Degree of spin polarisation near the Fermi level and maximum atomic spin moment were calculated for 9 crystals that contain gold with SCAN in VASP 6.6.1 and are collected below. Input structures: relaxed with PBEsol.

| crystal | degree of spin polarisation (%) | max. spin moment of an atom (μB) |
|---|---|---|
| Eu2AuGe (Heusler) | 90 | 6.55 |
| Fe3CoAu2 (P3m1) | 69 | 2.99 |
| Pr2AuO4 (I4/mmm) | 68 | 1.85 |
| FeAu (R-3m) | 65 | 3.11 |
| Fe2Ni2AuPt3 (Pmm2) | 61 | 3.44 |
| Co2AuSn (P4/mmm) | 46 | 1.51 |
| InCo3Au3Sn (Pmm2) | 25 | 1.89 |
| MnAu2SnS4 (I-42m) | 24 | 4.20 |
| MnAuP (P-62m) | 22 | 4.00 |

Range of maximum atomic spin moment: from 1.51 μB for Co2AuSn to 6.55 μB for Eu2AuGe. Maximum atomic spin moment and degree of spin polarisation near the Fermi level show no consistent trend here. Mean maximum atomic spin moment: 2.13 μB for the 3 crystals that contain cobalt, 3.86 μB for the others.